# Computed defect formation energy and gap between filled and empty levels for selected point defects in crystals that contain oxygen

Using CP2K with PBEsol, the defect formation energy and gap between filled and empty levels were calculated for each of 7 point defects in crystals that contain oxygen, and the table records the results.

```
crystal,crystal structure,defect,defect formation energy (eV),gap between filled and empty levels (eV)
La2O3,P-3m1,"Cu interstitial, cell of 31 atoms",4.311,0.0
Hf2SiSnO8,Immm,"Sn-on-Hf antisite, cell of 36 atoms",6.684,2.1
ZrHf3O8,Pmm2,"Li interstitial, cell of 25 atoms",2.056,0.0
Y2Si2O7,C2/m,"Si vacancy, cell of 32 atoms",13.973,0.8
InBiO3,R32,"Bi-on-In antisite, cell of 30 atoms",1.019,1.9
K3NaS2O8,P-3m1,"H interstitial, cell of 29 atoms",2.205,0.5
K2NbSbO6,Pmm2,"O vacancy (site 5 of 5), cell of 29 atoms",2.395,0.2
```

In this table, the defect formation energy and the gap between filled and empty levels showed no clear relation to each other. The defect formation energy was highest for the Si vacancy in Y2Si2O7 and lowest for the Bi-on-In antisite in InBiO3, with values of 13.973 eV and 1.019 eV. We treated the defects as neutral and referred their energies to the pure elements as the source and sink of atoms.